**Crystals that contain osmium: calculated mean nearest-neighbour distance and density**

Listed below are 9 crystals that contain osmium together with their mean nearest-neighbour distance and density, as calculated with PBE using VASP 6.6.1. The mean atomic mass requires no calculation, since it is determined by the formula alone.

\begin{tabular}{lrrr}
\hline
crystal & mean atomic mass (u) & mean nearest-neighbour distance (Å) & density (g/cm³) \\
\hline
ZrOs2 (P6\_3/mmc) & 157.23 & 2.7198 & 15.41 \\
LaOs4Sb12 (Im-3) & 138.88 & 2.7012 & 9.37 \\
Zn4GaCdOs2 (R-3m) & 103.01 & 2.6530 & 11.36 \\
Al13Os4 (C2/m) & 65.39 & 2.5627 & 6.98 \\
CsOs2S6 (Fd-3m) & 78.41 & 2.4867 & 5.21 \\
Ba2NaOsO6 (Fm-3m) & 58.39 & 2.1539 & 6.63 \\
Sr2FeOsO6 (I4/mmm) & 51.73 & 2.1360 & 6.81 \\
Na2LiOs2O6 (R-3) & 48.12 & 2.0738 & 7.09 \\
FeNi2OsB4 (Pm) & 50.84 & 1.9916 & 9.88 \\
\hline
\end{tabular}

With 2.7198 Å, the mean nearest-neighbour distance of ZrOs2 is the largest in the table. That of FeNi2OsB4, 1.9916 Å, is the smallest. The table shows a tendency for the mean atomic mass to be higher in crystals whose mean nearest-neighbour distance is larger. One counterexample is Al13Os4, whose mean nearest-neighbour distance of 2.5627 Å is larger than that of CsOs2S6 (2.4867 Å). Its mean atomic mass of 65.39 u is nevertheless lower than the 78.41 u found for CsOs2S6. PBE usually gives volumes slightly larger than measured, and so densities slightly too low.